HISS calculations in the unnamed plane-wave code gave the density and mean nearest-neighbour distance listed here for 18 crystals of space group P4/mmm. The mean atomic mass follows from the formula alone and was not calculated.

```
crystal    density (g/cm³)  mean nearest-neighbour distance (Å)  mean atomic mass (u)
Ti3Cu2W               8.38                               2.6723                  75.8
Ti5Cu3                5.96                               2.7054                  53.7
Ti5Ni3                6.11                               2.5898                  51.9
TiAlAg2               7.13                               2.7995                  72.6
NbAu3                16.36                               2.8869                 171.0
Pd4SiGe               9.28                               2.4615                  87.7
Cd4CuPt               9.21                               2.7416                 118.0
Pt4SiGe              15.49                               2.4642                 146.8
TaAu3                18.46                               2.8787                 193.0
Y3Zn2Pd               6.18                               3.0621                  84.0
Ru4SiGe               9.56                               2.3995                  84.2
Nb5Co4W              10.20                               2.6436                  88.4
Ga2PN                 5.91                               2.3450                  46.1
Gd4BiSbO4             8.26                               2.5105                 102.4
AlNi2Ge               7.72                               2.4770                  54.2
Y3Zn2Ag               5.96                               3.1109                  84.2
SrCuO2                5.84                               2.1111                  45.8
NiAuSn4               9.07                               2.7465                 121.8
```

At 18.46 g/cm³, the density of TaAu3 is the highest in the table. At 5.84 g/cm³, that of SrCuO2 is the lowest. A higher density tends to go with a higher mean atomic mass.

Compare AlNi2Ge and Y3Zn2Ag: the density of AlNi2Ge is higher (7.72 g/cm³ against 5.96 g/cm³), but its mean atomic mass is lower (54.2 u against 84.2 u). More room per atom (23.45 Å³ for Y3Zn2Ag, 11.67 Å³ for AlNi2Ge) explains why Y3Zn2Ag is less dense than AlNi2Ge even though its atoms are heavier on average. Crystals that contain gold (3 in the table) average 14.63 g/cm³ in density, the rest 8.08 g/cm³.